## Calculated surface energy and mean nearest-neighbour distance of films that contain magnesium

For 15 films that contain magnesium, surface energy and mean nearest-neighbour distance were calculated with MACE-MPA-0+D3(BJ) using MACE. The results are given below.

```
crystal          crystal structure    film  surface energy (J/m²)  mean nearest-neighbour distance (Å)
MgSiO3(001)                   C2/c   9.8 Å                    1.3                                 1.69
MgTi2O5(001)                  Cmcm   5.1 Å                    1.5                                 1.82
ScAlMgO4(11-20)                R3m   6.5 Å                    1.5                                 1.90
MgAlInO4(11-20)                R3m   4.9 Å                    1.5                                 1.91
MgTiN2(001)                   Pnma   7.1 Å                    2.1                                 1.94
LiMgN(001)                    Pnma   7.5 Å                    2.3                                 2.01
Mg2Pt3O8(0001)                R-3m   9.7 Å                    1.0                                 2.03
Mg3Zn2O5(110)               I4/mmm   6.4 Å                    1.2                                 2.11
SrMg2CO(11-20)                P3m1   7.5 Å                    1.1                                 2.14
MgCdSeS(11-20)                P3m1   6.3 Å                    0.6                                 2.46
MgZnTe2(11-20)                 R3m   8.8 Å                    0.4                                 2.66
MgSe(001)                rock salt  13.6 Å                    0.6                                 2.66
Mg4Te3Se(11-20)               P3m1  11.3 Å                    0.5                                 2.67
Mg4SiGe(101)                P4/mmm   3.6 Å                    0.9                                 2.68
MgCdTe2(11-20)                P3m1   7.0 Å                    0.4                                 2.77
```

Of all entries, MgCdTe2(11-20) shows the largest mean nearest-neighbour distance (2.77 Å) and MgSiO3(001) the smallest (1.69 Å). Where the mean nearest-neighbour distance is larger, the surface energy is usually lower.

The tendency does not hold for LiMgN(001) compared with MgSiO3(001). With mean nearest-neighbour distance values of 2.01 Å and 1.69 Å, their surface energies are 2.3 J/m² and 1.3 J/m², so the surface energy of LiMgN(001) is higher. The comparison of Mg4SiGe(101) with MgZnTe2(11-20) runs against the tendency too: mean nearest-neighbour distance is 2.68 Å for Mg4SiGe(101) and 2.66 Å for MgZnTe2(11-20), so Mg4SiGe(101) has the larger mean nearest-neighbour distance, but surface energy is 0.9 J/m² for Mg4SiGe(101) and 0.4 J/m² for MgZnTe2(11-20), which makes it higher for Mg4SiGe(101). LiMgN(001) and Mg2Pt3O8(0001) have nearly the same mean nearest-neighbour distance (2.01 Å and 2.03 Å) but clearly different surface energies (2.3 J/m² and 1.0 J/m²).